This entry collects 13 crystals that contain lead. For each one, the band gap, birefringence and electronic permittivity were calculated with PBE, and the runs were done in the unnamed plane-wave code.

```
crystal                    band gap (eV)  birefringence, extraordinary less ordinary index  electronic relative permittivity
Ca3PbF8 (P4/mmm)                     4.7                                            -0.019                              2.55
SrPb2F6 (I4/mmm)                     4.4                                            -0.048                              2.87
PbF2 (fluorite)                      4.4                                             0.000                              3.29
CdPb2F6 (I4/mmm)                     3.4                                            -0.005                              3.31
SrPbCl4 (R-3m)                       4.1                                            -0.016                              3.67
PbCl2 (rutile)                       3.1                                             0.050                              4.02
PbSb2O6 (P-31m)                      2.0                                            -0.060                              4.50
Pb2BrClF2 (P4mm)                     3.0                                            -0.193                              4.77
PbZrO3 (P4mm)                        2.2                                            -0.072                              6.01
SnPbO3 (cubic perovskite)            1.0                                             0.000                              6.30
HfPbO3 (cubic perovskite)            2.4                                             0.000                              6.62
PbZrO3 (cubic perovskite)            2.3                                             0.000                              6.83
PbTiO3 (cubic perovskite)            1.7                                             0.000                              8.50
```

Looking down the table, you will see that a lower electronic permittivity mostly comes with a larger band gap, although not in every case. A case that breaks the pattern is HfPbO3. Its band gap of 2.4 eV is larger than the 2.0 eV of PbSb2O6, and yet its electronic permittivity, at 6.62, is higher than the 4.50 of PbSb2O6. At 8.50, PbTiO3 tops the table in electronic permittivity, while Ca3PbF8 sits at the bottom with 2.55. If you separate out the 6 crystals that contain oxygen, their mean electronic permittivity comes to 6.46. The remaining crystals have a mean of 3.50.